We calculated the density and volume per atom of 13 crystals that contain tin with revTPSS in VASP, and the table collects the results. The mean atomic mass was obtained from the chemical formula rather than from the calculations.

| crystal | density (g/cm³) | volume per atom (Å³) | mean atomic mass (u) |
|---|---|---|---|
| SnO2 (I4_1/amd) | 6.00 | 13.9 | 50.2 |
| BaSn2PbO6 (I4mm) | 8.02 | 14.0 | 67.8 |
| Si3Sn (P3m1) | 3.59 | 23.5 | 50.7 |
| Na6CdSn2 (C2/m) | 3.08 | 29.2 | 54.2 |
| Cs2SnI6 (Fm-3m) | 4.55 | 46.4 | 127.3 |
| SnP (rock salt) | 5.86 | 21.2 | 74.8 |
| LiAlSn (half-Heusler) | 3.85 | 22.0 | 50.9 |
| Si4Ge3Sn (Pmm2) | 4.07 | 22.9 | 56.1 |
| FeRe2SnC (P4/mmm) | 14.10 | 13.2 | 111.8 |
| Si3Sn (R-3m) | 3.40 | 24.8 | 50.7 |
| Mg2TiSnO6 (P4/mmm) | 4.27 | 12.1 | 31.1 |
| SnPbO3 (cubic perovskite) | 8.99 | 13.8 | 74.8 |
| Ti2Fe4SnC (P4/mmm) | 8.10 | 11.5 | 56.2 |

A larger volume per atom tends to go with a lower density in this table. BaSn2PbO6 and Mg2TiSnO6 go against this tendency: BaSn2PbO6 has the larger volume per atom (14.0 Å³ against 12.1 Å³), yet its density, 8.02 g/cm³, is higher than that of Mg2TiSnO6, 4.27 g/cm³. Heavier atoms make BaSn2PbO6 denser than Mg2TiSnO6. The mean atomic mass is 67.8 u for BaSn2PbO6 and 31.1 u for Mg2TiSnO6, and this more than offsets the larger volume per atom of BaSn2PbO6. Cs2SnI6 and Si3Sn (P3m1) form a further exception: Cs2SnI6 has the larger volume per atom (46.4 Å³ against 23.5 Å³), yet its density of 4.55 g/cm³ is higher than the 3.59 g/cm³ of Si3Sn (P3m1). Although Cs2SnI6 has the larger volume per atom, it is the denser of the two. The reason is its heavier atoms: their mean mass is 127.3 u, against 50.7 u for Si3Sn (P3m1). Density is mean atomic mass over volume per atom, so the mass difference outweighs the volume difference.